The table lists the minimum direct gaps of 8 crystals of three elements, calculated with mBJ in VASP 6.6.1. All crystal structures had been relaxed with PBE+D3(BJ) before these calculations. The values of mean atomic mass were taken from the formulas and were not part of the computed results.

| crystal | structure | mean atomic mass (u) | minimum direct gap (eV) |
|---|---|---|---|
| Ga2TeSe | R3m | 87 | 1.11 |
| SiPbI6 | C2 | 125 | 1.29 |
| Ag5I2F3 | Immm | 85 | 1.80 |
| ScAuCl4 | C2/m | 64 | 1.46 |
| MgTiO3 | P4mm | 24 | 4.27 |
| ZnSnO2 | Imma | 54 | 2.36 |
| W3MoTe8 | Pmm2 | 139 | 0.80 |
| CdSnO2 | P4mm | 66 | 1.70 |

With 4.27 eV, MgTiO3 showed the largest minimum direct gap of all entries. At the other end, the minimum direct gap of W3MoTe8 was 0.80 eV. The mean atomic mass tended to be lower where the minimum direct gap was larger, with some exceptions. An exception was Ag5I2F3, whose minimum direct gap of 1.80 eV exceeded the 1.46 eV of ScAuCl4, while its mean atomic mass of 85 u was higher than the 64 u of ScAuCl4. Grouping the crystals showed that the 3 that contain oxygen had an average minimum direct gap of 2.78 eV, while the remaining ones had an average of 1.29 eV.